**Table of minimum direct gap and ionisation energy for single layers**

I ran PBEsol calculations in SIESTA for 13 single layers. The table gives their minimum direct gap and ionisation energy.

| crystal | minimum direct gap (eV) | ionisation energy (eV) |
|---|---|---|
| CdF2 | 3.913 | 8.82 |
| YCl3 | 4.923 | 8.14 |
| BiCl3 | 3.382 | 7.68 |
| SnBrN | 1.312 | 6.23 |
| GeSnI2F2 | 2.011 | 6.15 |
| SnSe2 | 1.153 | 6.15 |
| BN | 4.514 | 6.01 |
| LiAlI4 | 1.905 | 5.81 |
| GaSe | 2.241 | 5.78 |
| ZrHfSe4 | 0.435 | 5.58 |
| BiSbTe3 | 1.057 | 5.17 |
| BP | 0.901 | 5.16 |
| Sb2Te3 | 1.025 | 5.02 |

The highest ionisation energy belongs to CdF2, with 8.82 eV. The lowest belongs to Sb2Te3, with 5.02 eV. Crystals with a larger minimum direct gap mostly have a higher ionisation energy as well. It is a tendency, not a strict rule.

GaSe is one case that doesn't fit. Its minimum direct gap of 2.241 eV is larger than the 1.153 eV of SnSe2. Its ionisation energy of 5.78 eV is lower than the 6.15 eV of SnSe2. BN and SnBrN also go against the tendency. With 4.514 eV against 1.312 eV, BN has the larger minimum direct gap. Its ionisation energy of 6.01 eV is still lower than the 6.23 eV of SnBrN.